Results for films with (001) faces: surface energy, mean nearest-neighbour distance, density of states near the Fermi level and work function

For 7 films with (001) faces, the surface energy, mean nearest-neighbour distance, density of states near the Fermi level and work function were calculated with PBEsol, using VASP, and are collected in the table below.

| crystal | crystal structure | film | surface energy (J/m²) | mean nearest-neighbour distance (Å) | DOS within 0.2 eV of the Fermi level (states/eV per atom) | work function (eV) |
|---|---|---|---|---|---|---|
| VO2(001) | P4_2/mnm | 5.6 Å | 1.247 | 1.7751 | 0.50 | 4.8 |
| Ta2Nb2Mo2C3(001) | C2/m | 20.9 Å | 2.582 | 2.1338 | 0.48 | 4.5 |
| ZrHf2C3(001) | Immm | 14.7 Å | 3.893 | 2.2576 | 0.30 | 3.7 |
| NiSi(001) | P2_13 | 6.7 Å | 1.130 | 2.2998 | 0.37 | 4.7 |
| TaC(001) | rock salt | 4.4 Å | 1.997 | 2.1422 | 0.35 | 3.4 |
| Cd(001) | I4/mmm | 13.0 Å | 0.912 | 2.9317 | 0.38 | 3.8 |
| WSi2(001) | I4/mmm | 15.7 Å | 2.822 | 2.5682 | 0.37 | 4.6 |

The density of states near the Fermi level mostly follows the work function: crystals with a larger work function generally show a higher density of states near the Fermi level. An exception can be seen in NiSi(001) and Ta2Nb2Mo2C3(001). With a work function of 4.7 eV against 4.5 eV, NiSi(001) has the larger work function, and still its density of states near the Fermi level is lower: 0.37 states/eV per atom against 0.48 states/eV per atom for Ta2Nb2Mo2C3(001). Among the crystals, 3 contain carbon. Their mean work function is 3.9 eV, while the other crystals have a mean of 4.5 eV.